Below, the table shows the band gap, mean nearest-neighbour distance and work function of 9 films that contain sulfur, as we calculate them with PBE in SIESTA 5.4.2.

| crystal | crystal structure | film | band gap (eV) | mean nearest-neighbour distance (Å) | work function (eV) |
|---|---|---|---|---|---|
| Al4P2S3(11-20) | – | 8 Å, S at the surface | 0.0 | 2.313 | 5.401 |
| Cr5S4O6(001) | – | 7 Å, S at the surface | 0.0 | 1.887 | 5.398 |
| NiS(11-20) | NiAs type | 6.8 Å | 0.0 | 2.246 | 4.924 |
| Cd2SeS(11-20) | R-3m | 5.9 Å | 0.0 | 2.737 | 4.790 |
| Pd3Pt3Te2S4(100) | – | 9 Å, Te at the surface | 0.0 | 2.379 | 4.774 |
| LiNiSO(11-20) | R3m | 6.1 Å | 0.0 | 1.968 | 4.680 |
| LiTiS2(10-10) | P-3m1 | 5.9 Å | 0.0 | 2.431 | 4.549 |
| Si4SO7(110) | – | 12 Å, S at the surface | 0.0 | 1.796 | 3.807 |
| KCrS2(11-20) | R-3m | 3.6 Å | 0.0 | 2.517 | 2.998 |

Sorting the crystals by mean nearest-neighbour distance does not bring the work function into any clear order. At 2.737 Å, the mean nearest-neighbour distance of Cd2SeS(11-20) is the largest mean nearest-neighbour distance in the table. The smallest mean nearest-neighbour distance belongs to Si4SO7(110), with 1.796 Å.